Computed mean nearest-neighbour distance, minimum optical phonon frequency and maximum zone-centre phonon frequency without LO shift for crystals of space group Imm2

All values below are calculated results, not measurements: mean nearest-neighbour distance, minimum optical phonon frequency and maximum zone-centre phonon frequency without LO shift of 7 crystals of space group Imm2, obtained with PET-OMAD-S+D3(BJ) using UPET.

```json
[
  {"crystal": "Al3In2As5", "mean nearest-neighbour distance (Å)": 2.47, "min. optical phonon at Γ (cm⁻¹)": 44.21, "max. phonon at Γ, no LO shift (cm⁻¹)": 360.70},
  {"crystal": "GaIn2AsP2", "mean nearest-neighbour distance (Å)": 2.41, "min. optical phonon at Γ (cm⁻¹)": 63.16, "max. phonon at Γ, no LO shift (cm⁻¹)": 363.77},
  {"crystal": "GaIn2P3", "mean nearest-neighbour distance (Å)": 2.40, "min. optical phonon at Γ (cm⁻¹)": 61.55, "max. phonon at Γ, no LO shift (cm⁻¹)": 371.12},
  {"crystal": "WMo3S8", "mean nearest-neighbour distance (Å)": 2.38, "min. optical phonon at Γ (cm⁻¹)": 38.35, "max. phonon at Γ, no LO shift (cm⁻¹)": 468.72},
  {"crystal": "YScAlN3", "mean nearest-neighbour distance (Å)": 2.13, "min. optical phonon at Γ (cm⁻¹)": -200.39, "max. phonon at Γ, no LO shift (cm⁻¹)": 617.39},
  {"crystal": "GaIn2AsN2", "mean nearest-neighbour distance (Å)": 2.09, "min. optical phonon at Γ (cm⁻¹)": 82.26, "max. phonon at Γ, no LO shift (cm⁻¹)": 572.72},
  {"crystal": "Hf3Si3N8", "mean nearest-neighbour distance (Å)": 1.86, "min. optical phonon at Γ (cm⁻¹)": 86.45, "max. phonon at Γ, no LO shift (cm⁻¹)": 992.78}
]
```

Mean nearest-neighbour distance ranges from 1.86 Å for Hf3Si3N8 to 2.47 Å for Al3In2As5. Sorting by mean nearest-neighbour distance roughly reverses the order by maximum zone-centre phonon frequency without LO shift, with a larger mean nearest-neighbour distance usually meaning a lower maximum zone-centre phonon frequency without LO shift. YScAlN3 and GaIn2AsN2 do not fit the tendency. The mean nearest-neighbour distance of YScAlN3 is larger (2.13 Å against 2.09 Å), while its maximum zone-centre phonon frequency without LO shift is higher (617.39 cm⁻¹ against 572.72 cm⁻¹).

A negative phonon frequency here is the usual way of writing an imaginary one. It indicates that the structure is not stable in this form.